# Volume per atom, density and formation energy of crystals that contain ruthenium from calculation

For 15 crystals that contain ruthenium, we calculated the volume per atom, density and formation energy with r2SCAN, using VASP 6.6.1. The results are given below.

| crystal | volume per atom (Å³) | density (g/cm³) | formation energy (eV/atom) |
|---|---|---|---|
| Ba2LuRuO6 (Fm-3m) | 14.3 | 7.53 | -2.7981 |
| Ti2AlRu3 (P4/mmm) | 14.1 | 8.38 | -0.8518 |
| Ti2TaAlRu4 (P4/mmm) | 14.5 | 10.11 | -0.8308 |
| HfTiRu2N2 (Pm) | 12.4 | 10.18 | -0.6981 |
| Al7Cu2Ru5 (P4/mmm) | 13.2 | 7.39 | -0.6432 |
| AlGaRu (Fdd2) | 13.8 | 7.94 | -0.6302 |
| NiRuSi2 (Pmn2_1) | 12.8 | 7.03 | -0.5956 |
| TaRuAs (half-Heusler) | 17.5 | 11.31 | -0.5205 |
| Al4NiRu (R-3m) | 15.8 | 4.70 | -0.3957 |
| VRuSi (half-Heusler) | 15.4 | 6.49 | -0.2969 |
| IrRu3 (P-6m2) | 13.7 | 15.02 | -0.0303 |
| PtRu3 (Cu3Au type) | 14.0 | 14.81 | 0.0594 |
| GdRu2Pb2 (I4/mmm) | 22.7 | 11.31 | 0.0862 |
| Co2NiRhRu (Cm) | 12.1 | 10.41 | 0.0978 |
| GaRu3 (Cu3Au type) | 13.8 | 11.23 | 0.1568 |

Across these crystals, the volume per atom does not follow the density in any clear way. For a crystal, the density is the mean atomic mass divided by the volume per atom, and with u and Å³ a factor of 1.6605 converts it to g/cm³. Although their density is almost equal, at 11.31 g/cm³ for GdRu2Pb2 and 11.23 g/cm³ for GaRu3, the two differ clearly in volume per atom: 22.7 Å³ against 13.8 Å³.